# Lattice parameter a and density of crystals of space group Pmma that contain palladium

Take 7 crystals of space group Pmma that contain palladium. Their lattice parameter a and density were worked out with MACE-MPA-0 in MACE, and that is what the table shows. The mean atomic mass column is different from the others, since it comes straight from the formula rather than from any calculation.

```
crystal    a (Å)  density (g/cm³)  mean atomic mass (u)
PdIr3SiGe   5.50            14.95                   131
PdPt3SiGe   5.59            14.37                   132
InPd2Sb     5.66             8.92                   112
Co3PdSiGe   4.95             8.63                    64
Ni3PdSiGe   5.00             8.45                    64
TiPd        4.59             8.22                    77
Ti2CoPd     4.38             7.46                    65
```

If you run down the column, InPd2Sb has the largest lattice parameter a at 5.66 Å, and Ti2CoPd has the smallest at 4.38 Å. There is a tendency here: where the density is higher, the lattice parameter a is usually larger too. An exception is PdIr3SiGe: its density is higher than that of InPd2Sb (14.95 g/cm³ against 8.92 g/cm³), yet its lattice parameter a is smaller (5.50 Å against 5.66 Å).

Calculations like these can't show whether every one of these crystals can be made, and some are known only on paper.